Using Quantum ESPRESSO 7.5 with PBE+D2, the densities of states near the Fermi level of 11 crystals that contain nickel were calculated, and they are listed in the following table. Before these calculations, the structures were relaxed with a different method, PBEsol. The column for mean atomic mass follows from the formula of each crystal and does not depend on the calculations.

| crystal | DOS within 0.2 eV of the Fermi level (states/eV per atom) | mean atomic mass (u) |
|---|---|---|
| FeCoNi (P3m1) | 1.19 | 57.82 |
| CrNi4 (I4/m) | 1.21 | 57.35 |
| GaNi3 (Cu3Au type) | 0.93 | 61.45 |
| CoNiSi4 (R-3m) | 0.18 | 38.33 |
| ScNiO3 (P4mm) | 0.29 | 30.33 |
| NiSi (Pnma) | 0.26 | 43.39 |
| FeCoNiPd (Pmmm) | 0.72 | 69.97 |
| Ni3P (Cu3Au type) | 0.97 | 51.76 |
| NbNi4 (I4/m) | 1.08 | 65.54 |
| VNi3 (I4/mmm) | 0.65 | 56.76 |
| Al4Ni (I4/m) | 0.40 | 33.32 |

The density of states near the Fermi level ranges from 0.18 states/eV per atom for CoNiSi4 to 1.21 states/eV per atom for CrNi4. As a tendency, the density of states near the Fermi level increases with the mean atomic mass, so crystals with a higher mean atomic mass mostly show a higher density of states near the Fermi level. An exception is FeCoNiPd, whose mean atomic mass of 69.97 u is higher than that of CrNi4 (57.35 u), while its density of states near the Fermi level, 0.72 states/eV per atom, is lower than that of CrNi4, 1.21 states/eV per atom. CrNi4 and VNi3 have nearly the same mean atomic mass (57.35 u and 56.76 u) but clearly different densities of states near the Fermi level (1.21 states/eV per atom and 0.65 states/eV per atom).